None of the numbers in this table were measured. They are the minimum direct gaps of 11 crystals of space group C2/c, computed with PBE in CP2K. These calculations start from structures that had already been relaxed, using r2SCAN rather than the method applied here. The mean atomic mass was not computed in the calculations but derived from the formula.

```
crystal    minimum direct gap (eV)  mean atomic mass (u)
ScAlO3                       3.984                 23.99
TiSi2O6                      3.408                 22.23
NaMgAlO3                     2.687                 20.38
MgSiO3                       4.897                 20.08
Al2Si2O7                     5.284                 20.19
NaMgAlS3                     2.167                 28.41
Si2SnO6                      3.293                 30.10
Si2GeO6                      3.749                 24.98
KSbS2                        1.675                 56.24
Al2SiO5                      5.915                 20.26
NaMgAlSe3                    1.263                 51.87
```

As a rule of thumb, the mean atomic mass runs against the minimum direct gap here. A crystal whose minimum direct gap is larger mostly has a mean atomic mass that is lower. One exception is Si2GeO6. Its minimum direct gap of 3.749 eV is larger than the 2.687 eV of NaMgAlO3, but its mean atomic mass, at 24.98 u, is higher than that of NaMgAlO3, at 20.38 u.